Computed density of states near the Fermi level and energy above the bulk of selected sheets that contain sulfur

For 7 sheets that contain sulfur, the density of states near the Fermi level and energy above the bulk were calculated with vdW-DF-C09 using SIESTA, and the results are collected in the table below.

| crystal | form | DOS within 0.2 eV of the Fermi level (states/eV per atom) | energy above the bulk (J/m²) |
|---|---|---|---|
| HfTeS | 2 layers | 0.216 | 0.42 |
| LuVS6 | single layer | 0.286 | 0.52 |
| NbSn3S8 | single layer | 0.353 | 0.47 |
| NbMoS4 | 2 layers | 0.506 | 0.57 |
| TaS2 | 2 layers | 0.746 | 0.54 |
| TaSeS | single layer | 0.815 | 0.56 |
| NbTeS | 3 layers | 1.115 | 0.54 |

At the top of the range for energy above the bulk is NbMoS4, with 0.57 J/m². At the bottom is HfTeS, with 0.42 J/m². On the whole, the density of states near the Fermi level is higher where the energy above the bulk is higher. NbMoS4 and NbTeS go against this tendency. The energy above the bulk is higher for NbMoS4 (0.57 J/m²) than for NbTeS (0.54 J/m²), whereas the density of states near the Fermi level of NbMoS4, 0.506 states/eV per atom, is lower than that of NbTeS, 1.115 states/eV per atom.